In the table that follows, 14 crystals that contain niobium are listed together with their volume per atom and density, as calculated with PET-MAD-S 1.6 in UPET. It should be borne in mind that the mean atomic mass is determined by the chemical formula alone and was not calculated.

| crystal | mean atomic mass (u) | volume per atom (Å³) | density (g/cm³) |
|---|---|---|---|
| NbCu3S4 (I-42m) | 51 | 18.6 | 4.59 |
| NbMoAs2 (P-3m1) | 85 | 16.9 | 8.33 |
| NbAl4Mo (P2) | 49 | 15.9 | 5.16 |
| NbSi2 (P6_422) | 50 | 14.5 | 5.70 |
| Ti2NbWO8 (Cm) | 42 | 12.4 | 5.56 |
| TiNbCo4 (F-43m) | 63 | 12.1 | 8.62 |
| Zr3NbN4 (Pm-3m) | 53 | 11.8 | 7.40 |
| Nb3WO8 (Immm) | 49 | 11.6 | 7.06 |
| TaNbW2O8 (Cmm2) | 64 | 11.5 | 9.28 |
| Hf3NbN4 (Cmmm) | 86 | 11.5 | 12.40 |
| TaNb4C3N2 (Amm2) | 62 | 11.3 | 9.04 |
| Ta2NbC3 (I4/mmm) | 82 | 11.2 | 12.16 |
| ZrTiNb2N4 (I-4m2) | 48 | 10.9 | 7.28 |
| NbWC2 (R-3m) | 75 | 10.8 | 11.54 |

The volume per atom tends to be smaller where the density is higher. Comparison of TaNbW2O8 with ZrTiNb2N4 shows a departure from this pattern. The density of TaNbW2O8 is higher (9.28 g/cm³ compared with 7.28 g/cm³), whereas its volume per atom is larger (11.5 Å³ compared with 10.9 Å³). TaNbW2O8 is the denser of the two even though its volume per atom is larger. The reason lies entirely in the atomic masses: the mean atomic mass of TaNbW2O8 is 64 u, against 48 u for ZrTiNb2N4. Another deviation is observed for NbMoAs2 and Ti2NbWO8. Of the two, the higher density belongs to NbMoAs2, at 8.33 g/cm³ against 5.56 g/cm³, whereas the volume per atom of NbMoAs2 is larger, at 16.9 Å³ against 12.4 Å³. That NbMoAs2 is denser than Ti2NbWO8, although its atoms occupy more volume, is due to the greater mass of its atoms. On average they weigh 85 u, as against 42 u in Ti2NbWO8. At one end of the range lies NbCu3S4, with a volume per atom of 18.6 Å³, and at the other end lies NbWC2, with a volume per atom of 10.8 Å³. When the 3 crystals that contain carbon are taken separately, their volumes per atom average 11.1 Å³. The other crystals average 13.4 Å³.